Scope: 6 crystals that contain molybdenum. Quantities: bulk modulus, shear modulus and elastic constant C44. All were calculated with PBEsol in VASP 6.6.1.

<table>
<tr><th>crystal</th><th>structure</th><th>bulk modulus (GPa)</th><th>shear modulus (GPa)</th><th>C44 (GPa)</th></tr>
<tr><td>Na2MoSnO6</td><td>R-3</td><td>139.06</td><td>47.54</td><td>24</td></tr>
<tr><td>TiMoN2</td><td>P-3m1</td><td>335.41</td><td>229.73</td><td>272</td></tr>
<tr><td>HfMoN2F2</td><td>P-4m2</td><td>230.59</td><td>81.51</td><td>45</td></tr>
<tr><td>Ti2MoN3</td><td>I4/mmm</td><td>320.84</td><td>147.75</td><td>97</td></tr>
<tr><td>KAgMo2C2</td><td>P-6m2</td><td>113.96</td><td>50.15</td><td>39</td></tr>
<tr><td>TaMo2</td><td>I4/mmm</td><td>260.08</td><td>116.06</td><td>103</td></tr>
</table>

The bulk modulus of TiMoN2 is the highest in the set (335.41 GPa). The bulk modulus of KAgMo2C2 is the lowest (113.96 GPa). Sorting by shear modulus roughly sorts by bulk modulus too. A higher shear modulus mostly means a higher bulk modulus. KAgMo2C2 and Na2MoSnO6 do not fit. With 50.15 GPa against 47.54 GPa, KAgMo2C2 has the higher shear modulus. Its bulk modulus, 113.96 GPa, is nonetheless lower than that of Na2MoSnO6, 139.06 GPa. Grouped by whether they contain nitrogen: mean bulk modulus is 295.61 GPa for the 3 that do and 171.03 GPa for those that do not.